# Densities of states near the Fermi level of crystals of two elements

For 21 crystals of two elements, the densities of states near the Fermi level were calculated with r2SCAN+SOC in the unnamed code and are given in the table. The calculations were based on structures previously relaxed with PBEsol. Values of the mean atomic mass derive from the formula rather than from the calculations.

```
crystal  structure  DOS within 0.2 eV of the Fermi level (states/eV per atom)  mean atomic mass (u)
YC2         P6/mmm                                                      0.424                 37.64
SiGe         I-4m2                                                      0.335                 50.36
Si7Pb          R3m                                                      0.115                 50.47
Al2Sn       P6_222                                                      0.438                 57.56
LuH2      fluorite                                                      0.179                 59.00
BaSi2       P6/mmm                                                      0.564                 64.50
LaSi2     I4_1/amd                                                      0.476                 65.03
LuN2      fluorite                                                      1.215                 67.66
WO2         rutile                                                      0.229                 71.95
YGa2        P6/mmm                                                      0.364                 76.12
WSi2        I4/mmm                                                      0.069                 80.00
RhGe          Pnma                                                      0.413                 87.77
Si5Pb3        Amm2                                                      0.251                 95.25
CuSn4         Ccce                                                      0.392                107.68
LuBr2     fluorite                                                      0.960                111.59
LaAg2         Imma                                                      0.772                118.22
AuSn2     fluorite                                                      0.476                144.80
PtTe2    CdI2 type                                                      0.399                150.09
ZrHf3         Pmm2                                                      0.696                156.67
NbW5          Cmmm                                                      0.379                168.68
W6Mo          C2/m                                                      0.397                171.28
```

Sorting by the mean atomic mass does not bring the density of states near the Fermi level into any recognisable order.